Calculated band gap, elastic constant C44 and mean nearest-neighbour distance of crystals of space group R-3m

This table gives band gap, elastic constant C44 and mean nearest-neighbour distance for 9 crystals of space group R-3m. Calculations done in VASP at the r2SCAN+rVV10 level. Mean atomic mass here is a formula value, not an output of the runs.

```
crystal   band gap (eV)  mean atomic mass (u)  C44 (GPa)  mean nearest-neighbour distance (Å)
Bi2Te2Se            0.5                 150.4       17.5                               3.0572
InAgO2              0.7                  63.7        7.5                               2.1005
GeSnN2              0.0                  54.8       63.4                               2.2921
C                   0.0                  12.0        5.2                               1.4189
ScGaN2              1.8                  35.7       95.9                               2.1668
CoCl2               1.5                  43.3        6.7                               2.4257
GaInN2              1.1                  53.1      116.2                               2.1888
HfGeN2              0.3                  69.8       79.0                               2.2674
SnPbBr4             2.3                 107.6        6.8                               3.0125
```

For elastic constant C44, GaInN2 is at the top with 116.2 GPa and C at the bottom with 5.2 GPa. Sorting by elastic constant C44 says little about mean atomic mass here. Mean elastic constant C44 for the 4 crystals that contain nitrogen: 88.6 GPa. For the rest: 8.7 GPa.